**Change in volume per atom and distance to the site's neighbours in a set of point defects in crystals that contain molybdenum**

For 13 point defects in crystals that contain molybdenum, the change in volume per atom and distance to the site's neighbours were obtained from PBE calculations carried out with VASP, and the results are collected in the following table.

| crystal | crystal structure | defect | change in volume (%) | mean distance to neighbours (Å) |
|---|---|---|---|---|
| CrMoB4 | R-3m | 12.5% P | 9.617 | 1.9253 |
| MoN | WC type | 12.5% W | 0.271 | 2.1696 |
| TaW2Mo2N5 | P-6m2 | 20% C | 0.231 | 2.1944 |
| HfMoN2 | P-6m2 | 5.56% C | 0.173 | 2.2108 |
| Ti2Mo2SiC3 | P6_3/mmc | 25% Hf | 2.267 | 2.2779 |
| ReMoTe2S2 | Imm2 | 25% As | 0.396 | 2.5037 |
| Pt2MoSi3 | Pmc2_1 | Au-doped, cell of 24 atoms | 0.648 | 2.5443 |
| W2MoSi6 | C222 | 25% Nb | 1.220 | 2.6517 |
| MoSiGe | I4mm | 20% Cu | −0.660 | 2.6556 |
| MoSiAs | P4/nmm | Sb-doped, cell of 24 atoms | 3.299 | 2.6794 |
| MoSi2 | I4/mmm | Sb-doped, cell of 27 atoms | 2.803 | 2.7153 |
| W3Mo2Si6Ge4 | I4mm | 25% As | 0.662 | 2.7621 |
| NbMo2 | Fmmm | 12.5% Ta | 0.111 | 2.7974 |

At the upper end of the range of changes in volume per atom stands CrMoB4 with 12.5% P with 9.617 %, and at the lower end MoSiGe with 20% Cu with −0.660 %. In these data the change in volume per atom shows no consistent dependence on the distance to the site's neighbours.